Table of elastic constant C33 and Debye temperature for crystals of space group R3

Each of the 11 crystals of space group R3 in this table comes with its elastic constant C33 and Debye temperature, as calculated with MACE-MPA-0 in MACE.

```
crystal     C33 (GPa)  elastic Debye temperature (K)
MnCdSn2O6      175.86                            388
Ru4Si3Pb       195.34                            371
ScAl2InSe6      99.76                            258
VAl3O6         354.26                            821
Mg2TiSnO6      239.04                            600
Ni4P3S5        180.83                            488
HfAl2SnO6      240.26                            466
SrHfFe2O6      183.63                            428
Hf2AlCuO6      244.97                            433
TiCd2SnO6      167.38                            358
AlFe2BiO6      227.86                            454
```

VAl3O6 has the highest Debye temperature in the table, at 821 K, and ScAl2InSe6 the lowest, at 258 K. Look down the table and a trend appears: crystals whose elastic constant C33 is higher usually have a Debye temperature that is higher. Compare Hf2AlCuO6 with Ni4P3S5. Hf2AlCuO6 has a higher elastic constant C33, 244.97 GPa against 180.83 GPa, and still its Debye temperature, at 433 K, is lower than that of Ni4P3S5, at 488 K.